For 13 films that contain nickel, the density of states near the Fermi level and work function were calculated in GPAW 26.7.0 at the PBEsol level and are listed below.

```
crystal           crystal structure                     film  DOS within 0.2 eV of the Fermi level (states/eV per atom)  work function (eV)
CoNi2Si3(001)                     –   8 Å, Co at the surface                                                       0.43                4.59
NiPtSi2(100)                 Pmn2_1                    5.2 Å                                                       0.44                4.78
Al4NiRu(11-20)                 R-3m                    8.1 Å                                                       0.47                4.53
TiNiS2(010)                    Imm2                   16.9 Å                                                       0.50                4.92
InNiAuSn(11-20)                P3m1                    8.3 Å                                                       0.58                4.47
SrNi2Ge2(100)                I4/mmm                   12.4 Å                                                       0.64                3.92
FeNi(110)                         –  10 Å, Fe at the surface                                                       0.87                4.75
CoNiMoSi3(11-20)                R3m                    3.8 Å                                                       0.99                4.86
Nb2Al3Ni3(100)                    –   8 Å, Ni at the surface                                                       1.05                4.45
TlNi2Se2(100)                I4/mmm                    7.6 Å                                                       1.07                4.49
Ni4W(110)                      I4/m                    8.0 Å                                                       1.17                4.69
CoNi(10-10)                    R-3m                    3.5 Å                                                       1.35                4.80
VNi2(001)                         –   8 Å, Ni at the surface                                                       1.41                5.02
```

No clear relation between density of states near the Fermi level and work function shows up in this table.